This screening covers 10 point defects in crystals that contain oxygen. For each crystal, the gap between filled and empty levels, defect formation energy and maximum shift of a host atom were computed at the PBEsol level using Quantum ESPRESSO.

```
crystal   crystal structure                                             defect  gap between filled and empty levels (eV)  defect formation energy (eV)  max. shift of a host atom (Å)
SrO               rock salt                  Sr interstitial, cell of 33 atoms                                       0.0                           6.4                          0.494
Y2O3                  P-3m1                   Y interstitial, cell of 31 atoms                                       0.0                           5.4                          0.286
HfO2                 Pca2_1                  Li interstitial, cell of 25 atoms                                       0.0                           2.0                          0.175
LaYTa2O8                 P2                  Ta interstitial, cell of 25 atoms                                       0.1                           4.4                          0.315
LiNbO3                  R-3                        O vacancy, cell of 39 atoms                                       0.9                           5.7                          0.273
MgZnO2                P-4m2                Zn-on-Mg antisite, cell of 32 atoms                                       1.7                           2.4                          0.017
HfTiO4              P-42_1m                Ti-on-Hf antisite, cell of 24 atoms                                       2.1                           1.6                          0.110
Li2TaPO6                 R3          O vacancy (next to 1 P), cell of 39 atoms                                       2.6                           5.4                          0.448
ZrHf3O8               I-42m  Zr-on-Hf antisite (8-fold site), cell of 24 atoms                                       4.3                           0.3                          0.016
SiO2                   Ima2          O vacancy (site 1 of 3), cell of 35 atoms                                       5.4                           5.2                          0.549
```

Of all crystals listed, the O vacancy in SiO2 has the largest maximum shift of a host atom (0.549 Å). The Zr-on-Hf antisite in ZrHf3O8 has the smallest maximum shift of a host atom (0.016 Å). The maximum shift of a host atom generally increases with the defect formation energy. This holds for most, though not necessarily all, of the crystals. The trend does not hold for the O vacancy in LiNbO3 and the O vacancy in SiO2. The O vacancy in LiNbO3 has a higher defect formation energy than the O vacancy in SiO2 (5.7 eV and 5.2 eV). Its maximum shift of a host atom of 0.273 Å is still smaller than the 0.549 Å of the O vacancy in SiO2. 3 crystals in the table contain hafnium. Their mean maximum shift of a host atom is 0.100 Å. The remaining crystals average 0.340 Å. Defect energies are given for neutral defects. The reference for exchanged atoms is the pure elements.